Here are formation energy and minimum optical phonon frequency for 16 crystals of space group Pmm2. The calculations used MACE-MPA-0 and were carried out in MACE 0.3.16. The mean atomic mass follows directly from the formula of each crystal.

```
crystal	formation energy (eV/atom)	mean atomic mass (u)	min. optical phonon at Γ (cm⁻¹)
NbAg5Sn2	0.10	109	35
Zr2HfNbO8	-3.29	48	-53
KHf2BiO6	-2.85	70	-37
Zr2TiTaSi4	-0.48	65	47
NaAlTeS	-0.87	52	45
KSn2BiO6	-1.66	58	-66
ZrNb3O8	-2.67	41	-26
Cu6B2C3O3	0.07	35	-169
Ba3Ti2SnO9	-2.92	51	-199
Hg2Sn2TeSeS2	-0.22	114	-67
YSc6GaN8	-1.64	34	-119
ZrHfNb2Si4	-0.45	71	-36
NbPb2BiO6	-1.77	81	-118
HfTa3Cr2N6	-0.94	76	-53
Co11Ru	0.05	62	75
Ca2ZrTiO6	-3.27	32	74
```

The formation energy does not follow the minimum optical phonon frequency in any clear way here. The minimum optical phonon frequency ranges from -199 cm⁻¹ for Ba3Ti2SnO9 to 75 cm⁻¹ for Co11Ru. In the phonon table, imaginary frequencies are listed with a minus sign. Any entry of this kind means the structure is not stable in this form.